### Calculated distance to the site's neighbours and change in volume per atom of point defects in crystals that contain silicon

The table below gives the distance to the site's neighbours and change in volume per atom of 11 point defects in crystals that contain silicon, all calculated with PET-OMat-S in UPET 0.3.1.

```
crystal   crystal structure                                             defect  mean distance to neighbours (Å)  change in volume (%)
Si3Pb                   R3m                                           16.7% As                           2.6803                  3.33
Zr3SiO8                Cmmm                         Bi-doped, cell of 24 atoms                           2.2579                  2.58
Si3Ge4Sn         I2_12_12_1                         In-doped, cell of 32 atoms                           2.6108                  1.86
Si9Ge5                  R3m                                           6.67% Bi                           2.6702                  1.77
SiGe2Sn                Pmm2                                           8.33% As                           2.5683                  0.73
Si4Ge7Sn                 Cm                                              25% P                           2.4377                  0.42
Si7Ge                 P-43m                                             25% Ga                           2.4010                  0.34
Si2GeSn                  Pm  12.5% Pb, +1.5% biaxial strain in the (010) plane                           2.6810                  0.24
CoNiSi4              P4/mmm                         Fe-doped, cell of 24 atoms                           2.3025                  0.04
Si5SnC6                  Pm                          P-doped, cell of 24 atoms                           1.8653                 -1.07
Pt2Si                I4/mmm                         Ni-doped, cell of 24 atoms                           2.6688                 -1.20
```

The distance to the site's neighbours and the change in volume per atom seem to vary quite independently of each other in these crystals.